Computed volume per atom and density for crystals of space group P3m1

The table below lists the volume per atom and density of 9 crystals of space group P3m1, as calculated with PET-OMAD-S in UPET 0.3.1. It should be stated that the mean atomic mass follows from the formula alone and is not a calculated quantity.

| crystal | mean atomic mass (u) | volume per atom (Å³) | density (g/cm³) |
|---|---|---|---|
| GaB2SbAs2 | 60 | 17.95 | 5.596 |
| Zn2Hg2As2BrCl | 100 | 26.17 | 6.322 |
| ZnPbSeS | 96 | 27.63 | 5.763 |
| Ga4P3N | 48 | 17.81 | 4.498 |
| Mg4TiSiO8 | 22 | 10.90 | 3.277 |
| NbSi3C4 | 28 | 11.26 | 4.153 |
| Ti3Mo3Si2C4 | 45 | 11.67 | 6.354 |
| Ti3TaAl2C2 | 50 | 13.71 | 6.095 |
| ZrTi2Ta2VC6 | 56 | 10.49 | 8.860 |

At the upper end of the range, ZnPbSeS reaches a volume per atom of 27.63 Å³. At the lower end stands ZrTi2Ta2VC6, with 10.49 Å³. Where the mean atomic mass is higher, the volume per atom is usually larger too. The comparison of ZrTi2Ta2VC6 with Ti3Mo3Si2C4 runs against this tendency. Although the mean atomic mass of ZrTi2Ta2VC6 is higher, at 56 u compared with 45 u, its volume per atom of 10.49 Å³ is smaller than the 11.67 Å³ of Ti3Mo3Si2C4. Averaged over the 4 crystals that contain titanium, the volume per atom is 11.69 Å³. For the remaining crystals the mean is 20.16 Å³.